Listed below are 12 sheets that contain sulfur together with their mean nearest-neighbour distance and ionisation energy. Each value comes from a calculation with PBEsol in GPAW.

| crystal | mean nearest-neighbour distance (Å) | ionisation energy (eV) |
|---|---|---|
| VReS4 | 2.335 | 5.72 |
| ScSbS3 | 2.582 | 6.07 |
| Sb2As2Te3S3 | 2.661 | 4.80 |
| ZrHf2S6 | 2.533 | 6.32 |
| GaSbS3 | 2.537 | 5.95 |
| AlFeP2S6 | 2.143 | 4.45 |
| TiSn2S6 | 2.490 | 6.37 |
| WMo2S6 | 2.394 | 5.89 |
| InSbS3 | 2.624 | 6.03 |
| NbReW2S8 | 2.394 | 5.54 |
| Bi6Sb2Se11S | 2.811 | 5.73 |
| ZrHfS6 | 2.334 | 5.90 |

Of the crystals in the table, Bi6Sb2Se11S has the largest mean nearest-neighbour distance, at 2.811 Å, and AlFeP2S6 has the smallest, at 2.143 Å. Knowing the ionisation energy of a crystal in this table says little about its mean nearest-neighbour distance. VReS4 and Bi6Sb2Se11S have nearly the same ionisation energy (5.72 eV and 5.73 eV), yet their values of mean nearest-neighbour distance differ clearly: 2.335 Å and 2.811 Å.